# Overview of the calculated substitution energy, distance to the site's neighbours and change in volume per atom of calcium-doped crystals that contain oxygen

The substitution energy, distance to the site's neighbours and change in volume per atom reported here for 8 calcium-doped crystals that contain oxygen are calculated values. They were obtained with UPET, using PET-OMat-S.

| crystal | crystal structure | defect | substitution energy (eV) | mean distance to neighbours (Å) | change in volume (%) |
|---|---|---|---|---|---|
| NaLaTi2O6 | I-42m | Ca-doped, cell of 40 atoms | -2.6 | 2.718 | 0.306 |
| LiTaO3 | R3c | Ca-doped, cell of 40 atoms | -1.1 | 2.368 | 3.116 |
| Sr6TaO8 | Fm-3m | Ca-doped, cell of 30 atoms | -0.2 | 2.494 | -1.522 |
| Mg3B2O6 | Pnnm | Ca-doped, cell of 44 atoms | -0.2 | 2.290 | 2.111 |
| BaSb2O6 | P-31m | Ca-doped, cell of 54 atoms | 0.7 | 2.613 | -2.151 |
| ScIn3O6 | R3 | Ca-doped, cell of 40 atoms | 3.0 | 2.324 | 1.772 |
| ScTaO4 | P2/c | Ca-doped, cell of 24 atoms | 3.4 | 2.307 | 3.049 |
| YNbO4 | P2/c | Ca-doped, cell of 24 atoms | 3.6 | 2.460 | 1.448 |

Where the change in volume per atom is larger, the distance to the site's neighbours is mostly smaller. This trend is not followed by Ca-doped LiTaO3 and Ca-doped Mg3B2O6. For Ca-doped LiTaO3, the change in volume per atom is 3.116 % and the distance to the site's neighbours is 2.368 Å, while for Ca-doped Mg3B2O6 they are 2.111 % and 2.290 Å. Thus the change in volume per atom of Ca-doped LiTaO3 is larger, but its distance to the site's neighbours is larger. With 3.116 %, Ca-doped LiTaO3 has the largest change in volume per atom of all crystals in the table, whereas the change in volume per atom of Ca-doped BaSb2O6 is smallest, at -2.151 %. Defect energies are reported for neutral defects, with atoms exchanged with the pure elements.